Computed minimum direct gaps of crystals that contain aluminium

For 19 crystals that contain aluminium, the table reports the minimum direct gaps. These are calculated values: CP2K 2026.2 was used with optB88-vdW throughout. Before these calculations, all structures were relaxed with a different method, PBEsol. Please keep in mind that the mean atomic mass follows from the formula alone and did not come out of the calculations.

| crystal | mean atomic mass (u) | minimum direct gap (eV) |
|---|---|---|
| Sc2AlIn2N5 (Imm2) | 41.7 | 1.5 |
| Y3Al2GaN6 (P3m1) | 39.5 | 1.7 |
| GaAlN2 (P3m1) | 31.2 | 2.8 |
| Sc3AlIn2N6 (P3m1) | 39.6 | 1.3 |
| Al2Ga3BN6 (Cm) | 29.8 | 3.0 |
| Al2O3 (R-3c) | 20.4 | 6.3 |
| InAlN2 (Cm) | 42.5 | 1.3 |
| ScAlN2 (Cm) | 25.0 | 3.5 |
| Al2Si2O7 (C2/c) | 20.2 | 5.3 |
| AlBN2 (Cm) | 16.5 | 3.6 |
| Al2GaBN4 (P3m1) | 23.8 | 3.5 |
| KAlSiO4 (P6_3) | 22.6 | 4.6 |
| SrAlGeH (P3m1) | 47.1 | 1.4 |
| AlSbN2 (Cm) | 44.2 | 1.4 |
| Sc3Al2GaN6 (P3m1) | 28.5 | 2.6 |
| Al5InN6 (P31m) | 27.8 | 3.2 |
| GaAlN2 (Cm) | 31.2 | 3.1 |
| ScAlN2 (R-3m) | 25.0 | 2.6 |
| Ga3AlAs4 (P3m1) | 67.0 | 0.5 |

In most cases, a crystal whose minimum direct gap is larger has a mean atomic mass that is lower, although there are exceptions. Not every pair follows the trend. GaAlN2 (Cm), whose minimum direct gap is larger than that of ScAlN2 (R-3m) (3.1 eV versus 2.6 eV), has a mean atomic mass of 31.2 u, which is higher than the 25.0 u found for ScAlN2 (R-3m). For the 3 crystals in the table that contain oxygen, the minimum direct gap averages 5.4 eV, while the remaining crystals average 2.3 eV. Of all crystals in the table, Al2O3 has the largest minimum direct gap (6.3 eV) and Ga3AlAs4 the smallest (0.5 eV).

Not every crystal here is known to be makeable. Calculations like these cannot settle that, and some of the crystals exist only on paper.